Mean nearest-neighbour distance, band gap and effective electron mass for a set of crystals that contain oxygen

Listed below are 8 crystals that contain oxygen with their mean nearest-neighbour distance, band gap and effective electron mass. These are calculated values, obtained with N12 in VASP.

```
crystal                    mean nearest-neighbour distance (Å)  band gap (eV)  electron mass (mₑ)
BaZn3O4 (Cmmm)                                          2.0851            0.6                0.33
K2O (rutile)                                            2.6344            0.7                0.40
BaPdO3 (P6_3/mmc)                                       2.1713            1.5                1.09
SrSnO3 (I4/mcm)                                         2.1533            2.0                0.31
BaTiO3 (R3m)                                            2.0369            2.4                1.35
Ca3Nb2O8 (C2/m)                                         1.9263            4.4                0.76
CaSiO3 (cubic perovskite)                               1.9200            4.5                0.42
SiO2 (C222_1)                                           1.5924            6.2                0.62
```

The band gap and the mean nearest-neighbour distance tend to move in opposite directions: crystals with a larger band gap mostly show a smaller mean nearest-neighbour distance. For BaPdO3 and BaZn3O4 the tendency is reversed. The band gap is 1.5 eV for BaPdO3 and 0.6 eV for BaZn3O4, while the mean nearest-neighbour distance is 2.1713 Å and 2.0851 Å, so that the mean nearest-neighbour distance of BaPdO3 is larger despite its larger band gap. Taking separately the 3 crystals that contain barium, I find a mean band gap of 1.5 eV, compared with 3.6 eV for the other crystals. In the table, SiO2 has the largest band gap and BaZn3O4 the smallest band gap, with values of 6.2 eV and 0.6 eV respectively.